Minimum direct gap and mean nearest-neighbour distance for a set of crystals of space group Cm

This table records the minimum direct gap and mean nearest-neighbour distance calculated for 6 crystals of space group Cm. The unnamed code was used with r2SCAN+D3(BJ)-ATM throughout.

```
crystal       minimum direct gap (eV)  mean nearest-neighbour distance (Å)
Sn2SeS3                          1.57                                2.593
WMo3S8                           1.64                                2.402
Al2GaInTeSe3                     1.67                                2.491
AlGa3As2P2                       1.73                                2.379
CaMg2ZnCd2S6                     2.68                                2.438
TaNbAl2O8                        4.37                                1.858
```

Where the mean nearest-neighbour distance was larger, the minimum direct gap was usually smaller. Al2GaInTeSe3 and WMo3S8 went against this. With a mean nearest-neighbour distance of 2.491 Å, Al2GaInTeSe3 exceeded WMo3S8, at 2.402 Å, yet the minimum direct gap of Al2GaInTeSe3 was 1.67 eV and thus larger than the 1.64 eV of WMo3S8. The largest minimum direct gap in the table, 4.37 eV, was found for TaNbAl2O8. The smallest, 1.57 eV, was found for Sn2SeS3.